Calculated ionisation energy and electron affinity of films that contain antimony

GPAW calculations at the PBE level were carried out for 14 films that contain antimony, and the resulting ionisation energy and electron affinity are tabulated below.

| crystal | crystal structure | film | ionisation energy (eV) | electron affinity (eV) |
|---|---|---|---|---|
| BaHfBiSb(11-20) | R3m | 8.8 Å | 3.453 | 3.4 |
| Al2GaSb3(010) | Imm2 | 6.6 Å | 4.759 | 4.7 |
| Al3Sb2P(100) | I-4m2 | 10.6 Å | 4.824 | 4.4 |
| Sb4Te3Se3(010) | C2/m | 6.2 Å | 4.831 | 4.6 |
| GaAlSb2(010) | Pmc2_1 | 22.7 Å | 4.601 | 4.0 |
| CaZrSb2(11-20) | R-3m | 8.4 Å | 4.013 | 3.9 |
| Na2MgZnSb2(100) | – | 9 Å, Mg at the surface | 3.447 | 3.1 |
| Ge2BiSbTe5(010) | Cm | 9.3 Å | 4.613 | 4.5 |
| Al3Ga2Sb3As2(010) | Cm | 4.3 Å | 5.206 | 3.7 |
| K2Sn2SbAs(11-20) | P3m1 | 8.7 Å | 2.532 | 1.9 |
| GaInSbAs(11-20) | R3m | 8.8 Å | 4.757 | 4.0 |
| AlGaSbAs(11-20) | R3m | 6.3 Å | 4.941 | 4.8 |
| Al5Sb2As3(110) | – | 10 Å, Sb at the surface | 4.724 | 4.4 |
| CaZn2Sb2(10-11) | P-3m1 | 6.9 Å | 4.315 | 3.7 |

The ionisation energy ranges from 2.532 eV for K2Sn2SbAs(11-20) to 5.206 eV for Al3Ga2Sb3As2(010). The ionisation energy is mostly higher where the electron affinity is larger. Against this trend, the ionisation energy of Ge2BiSbTe5(010) (4.613 eV) is lower than that of Al3Ga2Sb3As2(010) (5.206 eV), even though the electron affinity of Ge2BiSbTe5(010) (4.5 eV) is larger than that of Al3Ga2Sb3As2(010) (3.7 eV).